# Summary of density of states near the Fermi level and change in volume per atom across point defects in crystals that contain zirconium

For 7 point defects in crystals that contain zirconium, the table lists density of states near the Fermi level and change in volume per atom. These are calculated values, obtained with r2SCAN in VASP 6.6.1.

| crystal | crystal structure | defect | DOS within 0.4 eV of the Fermi level (states/eV per atom) | change in volume (%) |
|---|---|---|---|---|
| ZrN | Cmcm | 25% C, −1.5% biaxial strain in the (11-20) plane | 0.24 | 1.226 |
| ZrAl3 | I4/mmm | 12.5% Ta | 0.26 | -1.290 |
| ZrHf6N7 | C2/m | 14.3% C | 0.26 | 1.207 |
| ZrTa5C6 | P-3m1 | 6.67% Sc | 0.27 | 0.372 |
| Zr3Hf5N8 | P2/m | 6.25% C | 0.28 | 0.535 |
| Zr3HfN4 | Pm-3m | O-doped, cell of 64 atoms | 0.30 | 0.057 |
| ZrCo2 | cubic Laves | 25% Nb | 1.24 | -1.777 |

On the whole, crystals with a higher density of states near the Fermi level have a smaller change in volume per atom, though not without exceptions. Zr3Hf5N8 with 6.25% C has a higher density of states near the Fermi level than ZrAl3 with 12.5% Ta (0.28 states/eV per atom against 0.26 states/eV per atom), but its change in volume per atom, 0.535 %, is larger than that of ZrAl3 with 12.5% Ta, -1.290 %. ZrN with 25% C has the largest change in volume per atom in the table, at 1.226 %, and ZrCo2 with 25% Nb the smallest, at -1.777 %.